**Net spin moments per atom of crystals of space group I-4m2**

We calculated the net spin moments per atom of 7 crystals of space group I-4m2 with MS2, using VASP, and the results are collected in the table. Before these calculations, the structures had been relaxed with a different method, PBEsol. The mean atomic mass in the table is taken from the formula rather than from the calculations.

| crystal | net moment per atom (μB) | mean atomic mass (u) |
|---|---|---|
| FeCoNi2 | 1.454 | 58.0 |
| CoNi2Cu | 0.721 | 60.0 |
| LaEuVPO8 | 0.500 | 41.7 |
| LaEuV2O8 | 0.500 | 43.4 |
| BaNbMnAs2 | 0.421 | 87.0 |
| BaNbMnBi2 | 0.405 | 140.6 |
| FeNiB2 | 0.293 | 34.0 |

No crystal in the table exceeds FeCoNi2 in net spin moment per atom, which reaches 1.454 μB there, and none falls below FeNiB2, at 0.293 μB. Knowing the mean atomic mass of a crystal in this table tells us little about its net spin moment per atom. Among the crystals, 3 contain nickel. Their mean net spin moment per atom is 0.823 μB, whereas that of the others is 0.457 μB.